This table covers 8 point defects in crystals that contain iron. For each, the distance to the site's neighbours, density of states near the Fermi level and maximum atomic spin moment were computed with HSE06. The unnamed code was used.

```
crystal  crystal structure                      defect  mean distance to neighbours (Å)  DOS within 0.4 eV of the Fermi level (states/eV per atom)  max. spin moment of an atom (μB)
FeCo2Ge            Heusler                      25% Ni                           2.4630                                                       0.13                               3.3
FeCo2Si            Heusler  Cr-doped, cell of 32 atoms                           2.4706                                                       0.12                               3.3
AlFeCo2            Heusler  Ir-doped, cell of 32 atoms                           2.5339                                                       0.38                               3.2
FeCo             CsCl type                    12.5% Sc                           2.6110                                                       0.31                               3.2
Fe                     fcc                    6.25% Co                           2.6208                                                       0.57                               3.2
AlFe3                Fm-3m                      25% Pb                           2.6804                                                       0.31                               3.0
FePt3               P4/mmm  Co-doped, cell of 32 atoms                           2.7162                                                       0.41                               3.9
FePd3           Cu3Au type                    12.5% Ni                           2.7391                                                       0.45                               3.8
```

At the top of the range in density of states near the Fermi level stands Fe with 6.25% Co, with 0.57 states/eV per atom. At the bottom stands Cr-doped FeCo2Si, with 0.12 states/eV per atom. In most cases, a higher density of states near the Fermi level goes with a larger distance to the site's neighbours. Exceptions may occur. Against this tendency, the distance to the site's neighbours of Fe with 6.25% Co (2.6208 Å) is smaller than that of Co-doped FePt3 (2.7162 Å), although Fe with 6.25% Co has a higher density of states near the Fermi level (0.57 states/eV per atom against 0.41 states/eV per atom).